### Computed substitution energy and density of states near the Fermi level of strontium-doped crystals

Below you will find substitution energy and density of states near the Fermi level of 7 strontium-doped crystals. The numbers come from PBEsol calculations run in VASP.

| crystal | crystal structure | defect | substitution energy (eV) | DOS within 0.4 eV of the Fermi level (states/eV per atom) |
|---|---|---|---|---|
| BaPtSi3 | I4mm | Sr-doped, cell of 25 atoms | -0.09 | 0.3 |
| BaFe2AsP | I4mm | Sr-doped, cell of 25 atoms | 0.21 | 0.7 |
| La3Ag4Sn4 | Immm | Sr-doped, cell of 33 atoms | 0.59 | 0.3 |
| LaInPd2 | P6_3/mmc | Sr-doped, cell of 32 atoms | 0.77 | 0.5 |
| LaCeFe2Si2 | P4mm | Sr-doped, cell of 24 atoms | 1.06 | 1.3 |
| ThTc2Si2 | I4/mmm | Sr-doped, +1.6% biaxial strain in the (001) plane, cell of 25 atoms | 1.77 | 0.9 |
| YNi5 | P6/mmm | Sr-doped, cell of 36 atoms | 2.02 | 1.2 |

Sorting by density of states near the Fermi level mostly sorts by substitution energy as well: crystals with a higher density of states near the Fermi level generally show a higher substitution energy. The trend breaks for Sr-doped BaFe2AsP and Sr-doped La3Ag4Sn4. With 0.7 states/eV per atom against 0.3 states/eV per atom, the density of states near the Fermi level of Sr-doped BaFe2AsP is higher, while its substitution energy of 0.21 eV is lower than the 0.59 eV of Sr-doped La3Ag4Sn4.

Defect energies are for neutral defects, with atoms exchanged with the pure elements.